Using MACE 0.3.16, the volume per atom and density of 9 crystals that contain lanthanum were calculated with MACE-MPA-0. The results are set out in the table below. The mean atomic mass needs no calculation of this kind, since it follows from the formula alone.

```
crystal             volume per atom (Å³)  density (g/cm³)  mean atomic mass (u)
La4Rh3 (I-43d)                     26.09             7.86                 123.5
La2MnCoSn2 (P-4m2)                 25.42             6.85                 104.9
La3LuCl4O4 (I4mm)                  19.06             5.79                  66.5
LaCo2P2 (I4/mmm)                   16.03             6.60                  63.7
La4ZnPdO8 (C2/m)                   15.74             6.44                  61.1
NaLiLa2Hf4O12 (P1)                 13.27             7.59                  60.7
LaYIn2O6 (P3m1)                    14.00             6.56                  55.3
NaLaSn2O6 (I-42m)                  13.27             6.20                  49.5
LiLaO2 (R-3m)                      18.01             4.10                  44.5
```

As a rule, though not always, the crystals whose volume per atom is larger are also those whose mean atomic mass is higher. The tendency has exceptions. One is LiLaO2, which has a larger volume per atom than NaLiLa2Hf4O12 (18.01 Å³ against 13.27 Å³) but a mean atomic mass of 44.5 u, lower than the 60.7 u of NaLiLa2Hf4O12. Among the crystals listed, 6 contain oxygen. Their volume per atom averages 15.56 Å³, compared with 22.51 Å³ for the others.